We calculated the maximum gap near the Fermi level and defect formation energy of 14 point defects in crystals that contain titanium with LDA, using Quantum ESPRESSO. The table shows the results.

```
crystal	crystal structure	defect	max. gap near the Fermi level (eV)	defect formation energy (eV)
Ba2ZrTiO6	P4mm	Ti vacancy, cell of 39 atoms	2.7	16.5
PbTiO3	P4mm	O vacancy (next to 2 Ti), cell of 29 atoms	1.0	5.3
Hf3TiO8	I-42m	Hf vacancy (4-fold site), cell of 23 atoms	3.5	17.8
TiBrCl	P4/nmm	Cl vacancy, cell of 23 atoms	0.3	3.5
ZrTiPb2O6	P4mm	O vacancy (next to 1 Ti), cell of 29 atoms	1.8	5.5
TiO2	Pbcn	O interstitial, cell of 25 atoms	2.4	6.8
Ba2SrTi3O9	P4mm	O vacancy (site 3 of 6), cell of 29 atoms	1.9	5.9
LiTiPO5	Pnma	O vacancy (site 1 of 4), cell of 31 atoms	2.3	5.1
Mg2TiGeO6	R3	Cu interstitial, cell of 41 atoms	1.3	4.2
HfTiPb2O6	Pmm2	O interstitial, cell of 31 atoms	1.4	0.4
BaTiO3	cubic perovskite	O vacancy, cell of 39 atoms	2.0	5.6
BaSrTi2O6	Cm	Ti vacancy (site 1 of 2), cell of 29 atoms	1.7	15.7
HfTi3O8	Pm	O vacancy (site 8 of 8), cell of 23 atoms	2.3	6.3
Ti2Pt2SiGe	P-4m2	Pt-on-Ge antisite, cell of 24 atoms	0.2	2.5
```

The defect formation energy ranges from 0.4 eV for the O interstitial in HfTiPb2O6 to 17.8 eV for the Hf vacancy in Hf3TiO8. As a tendency, the defect formation energy increases with the maximum gap near the Fermi level, so crystals with a larger maximum gap near the Fermi level mostly show a higher defect formation energy. An exception is the O vacancy in LiTiPO5, whose maximum gap near the Fermi level of 2.3 eV is larger than that of the Ti vacancy in BaSrTi2O6 (1.7 eV), while its defect formation energy, 5.1 eV, is lower than that of the Ti vacancy in BaSrTi2O6, 15.7 eV. The energies listed are for neutral defects, taking the pure elements as the source and sink of atoms.